The table below collects the bulk modulus and density of 9 crystals of space group Amm2 that contain silicon, all of which were calculated with PET-OMAD-S in UPET.

```
crystal      bulk modulus (GPa)  density (g/cm³)
La2InSi                   60.56             6.19
Si15C                     93.43             2.43
Zr5HfTi4Si6              124.21             6.06
Zr2TiTaSi8               137.72             5.77
Ti2NbVSi8                144.29             4.65
HfNbSi4                  145.02             6.96
ZrMoSi2Ge2               146.58             6.98
Mo2Si3Ge                 194.14             7.07
ZrHfRe2Si2               210.85            12.38
```

The bulk modulus and the density broadly move together in this set, so that crystals with a higher bulk modulus mostly show a higher density as well. Ti2NbVSi8 runs against this tendency: its bulk modulus of 144.29 GPa is higher than that of La2InSi (60.56 GPa), yet its density, 4.65 g/cm³, is lower than the 6.19 g/cm³ found for La2InSi.